# Crystals that contain scandium, band gaps

I calculated the band gaps of 6 crystals that contain scandium with revPBE in GPAW, and the table below lists the results. I used structures relaxed with rev-vdW-DF2 as input for these calculations. I did not calculate the mean atomic mass. It comes from the chemical formula alone.

| crystal | band gap (eV) | mean atomic mass (u) |
|---|---|---|
| Sc2Ge2S5 (P-3m1) | 1.0 | 43.94 |
| Sc2Ge2Se5 (P-3m1) | 0.8 | 70.00 |
| ScGe2SbS5 (P3m1) | 0.8 | 52.48 |
| Sc2Ge2Te5 (P-3m1) | 0.6 | 97.02 |
| ScGe2SbSe5 (P3m1) | 0.6 | 78.54 |
| ScGe2SbTe5 (P3m1) | 0.4 | 105.55 |

I see the band gap and the mean atomic mass moving in opposite directions in most cases: a crystal with a larger band gap usually has a lower mean atomic mass. Averaged over the 3 crystals that contain antimony, the band gap is 0.6 eV. For the rest it is 0.8 eV.